The table below gives the density and volume per atom of 9 crystals of three elements, calculated with GFN1-xTB in tblite 0.8.0. The mean atomic mass follows from the formula of each crystal and was not calculated.

```
crystal   structure  density (g/cm³)  mean atomic mass (u)  volume per atom (Å³)
TiMo3Se8       Pmm2             6.67                 80.62                20.075
Ga3SbN4       P-43m             5.92                 48.37                13.575
Ti7C3N4        I4mm             5.34                 30.51                 9.491
In3As2P          C2             5.28                 87.55                27.513
NbMo3S8        Pmm2             5.09                 53.10                17.320
SiGe7Sn2         Cm             5.05                 77.39                25.423
B4As3P           Cm             4.85                 37.37                12.798
Al3Ga4P7        R3m             3.11                 41.19                21.996
AlB5N6        P-62m             2.23                 13.76                10.229
```

If we sort the table by volume per atom, In3As2P comes out on top with 27.513 Å³ and Ti7C3N4 at the bottom with 9.491 Å³. In most cases, going to a crystal with a higher mean atomic mass also brings a larger volume per atom. NbMo3S8 and Al3Ga4P7 run against this: NbMo3S8 has the higher mean atomic mass (53.10 u against 41.19 u), yet its volume per atom is smaller (17.320 Å³ against 21.996 Å³). The mean volume per atom is 11.098 Å³ for the 3 crystals that contain nitrogen and 20.854 Å³ for all the others.